### Table of mean nearest-neighbour distance and density for crystals that contain tellurium

Using GPAW with PBEsol, mean nearest-neighbour distance and density were computed for 9 crystals that contain tellurium, and these values make up the table below. Unlike the other columns, the mean atomic mass comes from the chemical formula, not from the calculations.

<table>
<tr><th>crystal</th><th>mean nearest-neighbour distance (Å)</th><th>mean atomic mass (u)</th><th>density (g/cm³)</th></tr>
<tr><td>HgSnTeSe (P4/mmm)</td><td>2.95</td><td>131</td><td>8.17</td></tr>
<tr><td>KAlTe2 (I4/mcm)</td><td>2.85</td><td>80</td><td>4.29</td></tr>
<tr><td>ZnCd5Te6 (P31m)</td><td>2.73</td><td>116</td><td>5.88</td></tr>
<tr><td>TiSn3Te3SeS4 (Cm)</td><td>2.59</td><td>83</td><td>5.19</td></tr>
<tr><td>Cd2SnTe2Se (P-3m1)</td><td>2.94</td><td>113</td><td>7.11</td></tr>
<tr><td>Ba5TeSe4 (I4/m)</td><td>3.26</td><td>113</td><td>5.10</td></tr>
<tr><td>Al2Te3 (R3)</td><td>2.58</td><td>87</td><td>4.71</td></tr>
<tr><td>KTe2O6 (Fd-3m)</td><td>2.10</td><td>43</td><td>4.66</td></tr>
<tr><td>Cd2Hg2TeO3 (P4/mmm)</td><td>2.25</td><td>100</td><td>9.28</td></tr>
</table>

Reading down the column, Cd2Hg2TeO3 has the highest density, 9.28 g/cm³, and KAlTe2 the lowest, 4.29 g/cm³. Next, set density against mean atomic mass. On the whole, the crystals with a higher density are those with a higher mean atomic mass.

Cd2Hg2TeO3 runs against this trend. Its density is higher than that of ZnCd5Te6 (9.28 g/cm³ against 5.88 g/cm³), yet its mean atomic mass is lower (100 u against 116 u). Although its atoms are heavier, ZnCd5Te6 is the less dense of the two. The reason is that they take up more room: the volume per atom is 32.8 Å³ for ZnCd5Te6 against 17.9 Å³ for Cd2Hg2TeO3, and density is the mean atomic mass divided by the volume per atom. For Al2Te3 the density is 4.71 g/cm³, for KTe2O6 it is 4.66 g/cm³, nearly equal. Their mean atomic mass, however, is 87 u and 43 u respectively.